The densities of states near the Fermi level below are computed values. We got them with LDA in FLEUR MaX-R8.1, for 9 crystals of space group P-3m1. One thing to know: the crystal structures came from an earlier relaxation with rVV10. Everything is calculated except the mean atomic mass. That one you read off the formula.

| crystal | DOS within 0.2 eV of the Fermi level (states/eV per atom) | mean atomic mass (u) |
|---|---|---|
| SnTeSe | 0.55 | 108 |
| Ga2Ge2Te5 | 0.45 | 103 |
| InHgB2C2 | 0.34 | 60 |
| NbSn2S6 | 0.29 | 58 |
| VSnS4 | 0.40 | 50 |
| Ga2CuS4 | 0.38 | 47 |
| MnGa2S4 | 0.28 | 46 |
| LiHgB2C2 | 0.24 | 42 |
| B2PN | 0.10 | 17 |

The density of states near the Fermi level runs from 0.10 states/eV per atom for B2PN up to 0.55 states/eV per atom for SnTeSe. Put the mean atomic mass next to the density of states near the Fermi level. Mostly, when one goes up, so does the other. The trend isn't perfect. Compare InHgB2C2 with VSnS4. Mean atomic mass: 60 u and 50 u. Density of states near the Fermi level: 0.34 states/eV per atom and 0.40 states/eV per atom. So InHgB2C2 has the higher mean atomic mass, but its density of states near the Fermi level is lower. Now group them. Crystals that contain boron: 3 of them, mean density of states near the Fermi level 0.23 states/eV per atom. All the others: mean density of states near the Fermi level 0.39 states/eV per atom.